Table of density of states near the Fermi level and distance to the site's neighbours for sodium-doped crystals

Values of density of states near the Fermi level and distance to the site's neighbours for 12 sodium-doped crystals are given below. They were computed with the unnamed code using r2SCAN.

```
crystal     crystal structure                      defect  DOS within 0.4 eV of the Fermi level (states/eV per atom)  mean distance to neighbours (Å)
HfW2              cubic Laves  Na-doped, cell of 24 atoms                                                       0.59                             3.19
W                         bcc  Na-doped, cell of 32 atoms                                                       0.40                             2.78
ZrHf3Mo2N6                 R3  Na-doped, cell of 48 atoms                                                       0.40                             2.37
MoN                    P6_3mc  Na-doped, cell of 32 atoms                                                       0.39                             2.23
MoP                   WC type  Na-doped, cell of 36 atoms                                                       0.37                             2.55
Zr2HfTiSi4                 Pm  Na-doped, cell of 32 atoms                                                       0.36                             2.76
HfMoC2                  P-3m1  Na-doped, cell of 36 atoms                                                       0.33                             2.42
HfMoCN                   P3m1  Na-doped, cell of 36 atoms                                                       0.31                             2.39
Au5Sn                     R32  Na-doped, cell of 24 atoms                                                       0.26                             2.94
Zr3Ta2C5                 R-3m  Na-doped, cell of 30 atoms                                                       0.19                             2.42
WSi2                   I4/mmm  Na-doped, cell of 48 atoms                                                       0.12                             2.67
Ag5Pb2O6                P-31m  Na-doped, cell of 26 atoms                                                       0.10                             2.27
```

Distance to the site's neighbours: maximum 3.19 Å for Na-doped HfW2, minimum 2.23 Å for Na-doped MoN. In this table, distance to the site's neighbours does not follow density of states near the Fermi level in any clear way. The 3 crystals that contain tungsten have a mean distance to the site's neighbours of 2.88 Å. For the others, the mean is 2.48 Å.